Calculated defect formation energy, outward shift of the neighbours and maximum shift of a host atom of 6 silicon vacancies. Method PBE, program GPAW 26.7.0.

```
crystal,crystal structure,defect,defect formation energy (eV),mean outward shift of neighbours (Å),max. shift of a host atom (Å)
SiGe3,C2/m,"Si vacancy (next to 4 Ge), cell of 31 atoms",2.1,-0.2,0.45
Si2Ge,C2/m,"Si vacancy (site 4 of 4), cell of 35 atoms",3.1,-0.2,0.28
SiGe2,P3m1,"Si vacancy (site 1 of 2), cell of 23 atoms",2.2,-0.1,0.51
Si3Ge3N8,Pm,"Si vacancy (site 1 of 3), cell of 27 atoms",11.1,0.1,0.24
Si5GeN8,I-4,"Si vacancy (site 1 of 2), cell of 27 atoms",10.1,0.1,0.19
YTaSi2O8,I-4m2,"Si vacancy (site 2 of 2), cell of 35 atoms",13.5,0.1,0.16
```

The Si vacancy in YTaSi2O8 has the highest defect formation energy (13.5 eV), and the Si vacancy in SiGe3 has the lowest defect formation energy (2.1 eV). Defect formation energy tends to fall as maximum shift of a host atom rises in this table. An exception is the Si vacancy in SiGe2: its maximum shift of a host atom is larger than that of the Si vacancy in SiGe3 (0.51 Å against 0.45 Å), yet its defect formation energy is higher (2.2 eV against 2.1 eV). Defect energies are for neutral defects, with atoms exchanged with the pure elements.